The lattice parameter b and volume per atom of 6 crystals of space group Ama2 that contain arsenic are collected here. Each value is the result of a calculation with PET-OMAD-S in UPET 0.3.1.

| crystal | b (Å) | volume per atom (Å³) |
|---|---|---|
| Zn2SnPbSb2As2 | 8.6154 | 28.469 |
| Cd2SiSnAs4 | 8.4350 | 25.935 |
| ZnSnAs2 | 8.2557 | 25.029 |
| MgGa2SiAs4 | 8.0413 | 23.203 |
| ZnGeAs2 | 7.9880 | 22.545 |
| NbV2As | 6.8456 | 14.129 |

Here the lattice parameter b follows the volume per atom without exception. Ranking the crystals by one gives the same ranking by the other. At one end of the lattice parameter b column stands Zn2SnPbSb2As2 with 8.6154 Å. At the other end stands NbV2As with 6.8456 Å.